This table summarizes maximum zone-centre phonon frequency without LO shift, formation energy and lattice parameter a of 8 crystals of space group R3m that contain chlorine, as computed at the PBE+D3(BJ) level with the unnamed code.

```
crystal   max. phonon at Γ, no LO shift (cm⁻¹)  formation energy (eV/atom)  a (Å)
Hg2AsCl                                    187                     -0.1427  4.482
Cd2BiCl                                    154                     -0.1911  4.866
Cd2SbCl                                    179                     -0.2638  4.719
Zn2NCl                                     587                     -0.3099  3.442
Cd2AsCl                                    196                     -0.3412  4.454
Cd2PCl                                     296                     -0.3526  4.310
LuTlAsCl                                   194                     -1.1647  4.006
YZrCl2                                     303                     -1.4379  3.533
```

In general, lattice parameter a falls as maximum zone-centre phonon frequency without LO shift rises in this set. Compared with LuTlAsCl, Cd2AsCl has a higher maximum zone-centre phonon frequency without LO shift (196 cm⁻¹ versus 194 cm⁻¹) and yet a larger lattice parameter a (4.454 Å versus 4.006 Å). A mean lattice parameter a of 4.587 Å is found for the 4 crystals that contain cadmium. The remaining crystals average 3.866 Å. The largest lattice parameter a in the table belongs to Cd2BiCl (4.866 Å), the smallest to Zn2NCl (3.442 Å). Lattice parameter a increases monotonically along Cd2PCl 4.310 Å, Cd2AsCl 4.454 Å, Cd2SbCl 4.719 Å, Cd2BiCl 4.866 Å, where a single element moves down its group.